Below are defect formation energy and density of states near the Fermi level of 12 hydrogen interstitials. We calculated them with GPAW at the PBEsol level.

<table>
<tr><th>crystal</th><th>crystal structure</th><th>defect</th><th>defect formation energy (eV)</th><th>DOS within 0.4 eV of the Fermi level (states/eV per atom)</th></tr>
<tr><td>HfTaC2</td><td>R-3m</td><td>H interstitial, cell of 29 atoms</td><td>1.508</td><td>0.26</td></tr>
<tr><td>HfN</td><td>rock salt</td><td>H interstitial, cell of 33 atoms</td><td>1.461</td><td>0.28</td></tr>
<tr><td>WSi2</td><td>I4/mmm</td><td>H interstitial, cell of 28 atoms</td><td>1.446</td><td>0.15</td></tr>
<tr><td>Al3Rh</td><td>Cu3Au type</td><td>H interstitial, cell of 33 atoms</td><td>0.990</td><td>0.33</td></tr>
<tr><td>InN</td><td>rock salt</td><td>H interstitial, cell of 33 atoms</td><td>0.982</td><td>0.05</td></tr>
<tr><td>CoNiSi4</td><td>Pmmn</td><td>H interstitial, cell of 25 atoms</td><td>0.918</td><td>0.16</td></tr>
<tr><td>TiGa3</td><td>I4/mmm</td><td>H interstitial, cell of 37 atoms</td><td>0.413</td><td>0.34</td></tr>
<tr><td>Si2GeC</td><td>P3m1</td><td>H interstitial, cell of 33 atoms</td><td>0.291</td><td>0.18</td></tr>
<tr><td>Ta2N</td><td>P-31m</td><td>H interstitial, cell of 28 atoms</td><td>0.067</td><td>0.40</td></tr>
<tr><td>Mg</td><td>fcc</td><td>H interstitial, cell of 37 atoms</td><td>-0.006</td><td>0.45</td></tr>
<tr><td>Li7Mg</td><td>P-6m2</td><td>H interstitial, cell of 49 atoms</td><td>-0.498</td><td>0.43</td></tr>
<tr><td>HfWO5</td><td>Pm</td><td>H interstitial, −1% biaxial strain in the (001) plane, cell of 29 atoms</td><td>-1.459</td><td>0.04</td></tr>
</table>

Of all entries, the H interstitial in Mg has the highest density of states near the Fermi level, 0.45 states/eV per atom. The H interstitial in HfWO5 has the lowest one, 0.04 states/eV per atom. The table shows no clear link between defect formation energy and density of states near the Fermi level. Averaged over the 3 crystals that contain silicon, the density of states near the Fermi level is 0.16 states/eV per atom. For the rest it is 0.29 states/eV per atom. Compare the H interstitial in Al3Rh and the H interstitial in InN. The defect formation energy is almost equal (0.990 eV and 0.982 eV). The density of states near the Fermi level is clearly different (0.33 states/eV per atom and 0.05 states/eV per atom). All defects here carry no charge. The energies assume atoms are exchanged with the pure elements.